# Crystals of space group P3m1 and their volume per atom and elastic constant C44

Here we compare 7 crystals of space group P3m1. For each, the table gives the volume per atom and elastic constant C44. These were calculated with PBE, using GPAW 26.7.0.

```json
[
  {"crystal": "Al2CS", "volume per atom (Å³)": 15.8, "C44 (GPa)": 39},
  {"crystal": "AlBAs2", "volume per atom (Å³)": 18.7, "C44 (GPa)": 46},
  {"crystal": "Si3Ge2Sn", "volume per atom (Å³)": 23.9, "C44 (GPa)": 41},
  {"crystal": "MgZnSe2", "volume per atom (Å³)": 25.2, "C44 (GPa)": 16},
  {"crystal": "ZnCd2Se3", "volume per atom (Å³)": 27.5, "C44 (GPa)": 16},
  {"crystal": "Zn3CdTe4", "volume per atom (Å³)": 30.9, "C44 (GPa)": 17},
  {"crystal": "MgCd2Te2Se", "volume per atom (Å³)": 33.1, "C44 (GPa)": 12}
]
```

The range of the volume per atom runs from 15.8 Å³ for Al2CS to 33.1 Å³ for MgCd2Te2Se. Crystals with a larger volume per atom mostly have a lower elastic constant C44. This is a tendency, not a strict rule. Zn3CdTe4 and MgZnSe2 do not fit the tendency. Zn3CdTe4 has a larger volume per atom (30.9 Å³, against 25.2 Å³ for MgZnSe2). Its elastic constant C44 is higher all the same (17 GPa, against 16 GPa). Consider the 3 crystals that contain cadmium. Their volume per atom averages 30.5 Å³. For all other crystals, the average is 20.9 Å³.